The band gaps shown for these 16 crystals that contain tellurium are calculated values, obtained with HSE06 in VASP 6.6.1. These calculations start from structures that had already been relaxed with r2SCAN. Mean atomic masses are fixed by the formula alone and are not outputs of the calculations. Some of the crystals in this list exist only on paper, and calculations of this kind do not reveal which of them can be made.

```
crystal       structure  band gap (eV)  mean atomic mass (u)
Zn3PbTe4          Pm-3m          0.000                   114
ZrAlAgTe4           I-4          1.600                   105
Mg3ZnTe2Se2          C2          2.924                    69
Sn2Sb2Te3S2          Cm          0.280                   103
GaGeSnSb3Te8         Pm          0.000                   118
GaInTeS            Fmmm          0.480                    86
Hg5Te4Se            I-4          0.000                   159
In3Ge2BiTe8          Pm          0.000                   123
GeTe                R3m          0.772                   100
CdAg2SiTe4        I-42m          1.073                   108
Sc4GeSnTe8         C222          0.830                    99
CdCu2SnTe4           P1          0.000                   109
Cd10Te3Se5S2         Pm          1.184                    98
Zn4TeSe2S            Cm          1.922                    72
In3CuSb2Te2       P-4m2          0.483                   113
Cd3Te2S            P3m1          1.000                   104
```

In most rows, mean atomic mass and band gap pull in opposite directions: a higher mean atomic mass usually comes with a smaller band gap. The rule does not hold for every pair. ZrAlAgTe4 has a higher mean atomic mass than GaInTeS (105 u against 86 u), yet a larger band gap (1.600 eV against 0.480 eV).